We look at 6 crystals of space group Cmmm. The table gives their net spin moment per atom, formation energy and volume per atom. The values were calculated in the unnamed code with r2SCAN+rVV10.

| crystal | net moment per atom (μB) | formation energy (eV/atom) | volume per atom (Å³) |
|---|---|---|---|
| Ti2VWO8 | 0.2 | −2.919 | 10.59 |
| Hf2VWO8 | 0.2 | −3.075 | 11.78 |
| InMoO4 | 0.2 | −2.010 | 11.95 |
| Zr2VWO8 | 0.2 | −3.038 | 11.95 |
| Mn3Cd2Re3Ge4 | 0.9 | 0.159 | 17.50 |
| MnCd2Re5Ge4 | 0.3 | 0.322 | 17.68 |

Of all the crystals, MnCd2Re5Ge4 has the highest formation energy. It is 0.322 eV/atom. At the other end stands Hf2VWO8, with −3.075 eV/atom. The formation energy and the volume per atom mostly rise together. A crystal with a higher formation energy usually has a larger volume per atom. Not every pair follows the trend. Take Ti2VWO8 and Hf2VWO8, with a formation energy of −2.919 eV/atom and −3.075 eV/atom. The volume per atom values are 10.59 Å³ and 11.78 Å³. So the volume per atom of Ti2VWO8 is smaller, against the trend. The series Ti2VWO8 −2.919 eV/atom, Zr2VWO8 −3.038 eV/atom, Hf2VWO8 −3.075 eV/atom changes one element down a group. The formation energy decreases at each step. Now group the crystals. Those that contain vanadium number 3. Their formation energy averages −3.011 eV/atom, against −0.510 eV/atom for the others.